### Maximum shift of a host atom, outward shift of the neighbours and maximum gap near the Fermi level for a set of point defects in crystals that contain carbon

The table below lists the maximum shift of a host atom, outward shift of the neighbours and maximum gap near the Fermi level of 8 point defects in crystals that contain carbon, as calculated with r2SCAN in VASP 6.6.1.

```
crystal   crystal structure                                                      defect  max. shift of a host atom (Å)  mean outward shift of neighbours (Å)  max. gap near the Fermi level (eV)
GeC7                  P-43m                          C-on-Ge antisite, cell of 64 atoms                            0.2                                -0.229                                 2.7
HfSiC2                 P3m1           Si-on-Hf antisite (site 2 of 3), cell of 36 atoms                            0.3                                -0.199                                 1.2
Si5SnC6                P31m                   C vacancy (site 2 of 3), cell of 35 atoms                            0.0                                 0.025                                 1.6
Hf2Si3C5               P3m1            Si-on-C antisite (site 4 of 5), cell of 30 atoms                            0.3                                 0.276                                 1.1
BaC2S2N2               C2/c                                 N vacancy, cell of 27 atoms                            0.8                                -0.733                                 2.3
GeSiC2                P-4m2  Ge-on-C antisite (next to 2 Ge and 2 Si), cell of 32 atoms                            0.2                                 0.240                                 0.4
C                   diamond                                 C vacancy, cell of 53 atoms                            0.1                                 0.122                                 2.2
SiCO4                  P2_1                   O vacancy (site 3 of 4), cell of 23 atoms                            0.3                                -0.221                                 6.0
```

If the crystals are compared pairwise, the one with the larger outward shift of the neighbours mostly has the smaller maximum gap near the Fermi level. If the C vacancy in C is compared with the Si-on-Hf antisite in HfSiC2, the tendency is seen to be reversed. The outward shift of the neighbours of the C vacancy in C (0.122 Å) is larger than that of the Si-on-Hf antisite in HfSiC2 (-0.199 Å), whereas its maximum gap near the Fermi level (2.2 eV) is larger than that of the Si-on-Hf antisite in HfSiC2 (1.2 eV). At one end of the range lies the O vacancy in SiCO4, whose maximum gap near the Fermi level of 6.0 eV is the largest in the table. At the other end lies the Ge-on-C antisite in GeSiC2, with 0.4 eV.